Here you will find calculated values of the electron affinity and minimum direct gap for 16 films that contain copper. The calculations were done with HSEsol in VASP. All crystal structures in this set come from an earlier relaxation with PBEsol.

```
crystal            crystal structure                     film  electron affinity (eV)  minimum direct gap (eV)
Sc2AlCu3O6(11-20)                  –  10 Å, Al at the surface                    2.46                     3.61
ScInCu2O4(010)                  C2/m                    6.5 Å                    3.32                     2.12
Sc2InCu3O6(11-20)                  –  10 Å, In at the surface                    3.06                     2.10
GaCuSe2(110)                   I-42d                    5.9 Å                    4.69                     1.76
ScCuS2(11-20)                   P3m1                    7.4 Å                    3.28                     2.45
Li9CuO5(311)                       –  14 Å, Cu at the surface                    1.02                     3.49
LuCuIN(11-20)                   P3m1                    5.6 Å                    2.51                     2.15
TlCuSe2(110)                   I-42d                    4.1 Å                    4.53                     0.90
InCuSe2(110)                   I-42d                    6.1 Å                    4.45                     1.83
YCuSO(11-20)                     R3m                    5.7 Å                    2.11                     2.70
GaCuO2(11-20)               P6_3/mmc                    7.4 Å                    3.60                     2.13
YSc2Cu3O6(11-20)                   –   10 Å, Y at the surface                    1.10                     3.03
AlGaCu2O4(001)                  Pnnm                    4.4 Å                    3.32                     2.28
LiCuBr2(100)                  Pmn2_1                    8.0 Å                    2.71                     3.70
Cu2O(111)                      Pn-3m                    4.9 Å                    4.07                     2.08
CuAgO(100)                    P4_322                   13.2 Å                    5.52                     0.81
```

Looking at the minimum direct gap and the electron affinity side by side, one tends to fall as the other rises. Not every pair follows the trend. LiCuBr2(100), whose minimum direct gap is larger than that of YCuSO(11-20) (3.70 eV versus 2.70 eV), has an electron affinity of 2.71 eV, which is larger than the 2.11 eV found for YCuSO(11-20). Of all crystals in the table, CuAgO(100) has the largest electron affinity (5.52 eV) and Li9CuO5(311) the smallest (1.02 eV). Averaged over the 3 crystals that contain selenium, the electron affinity is 4.56 eV. For the remaining crystals the mean is 2.93 eV.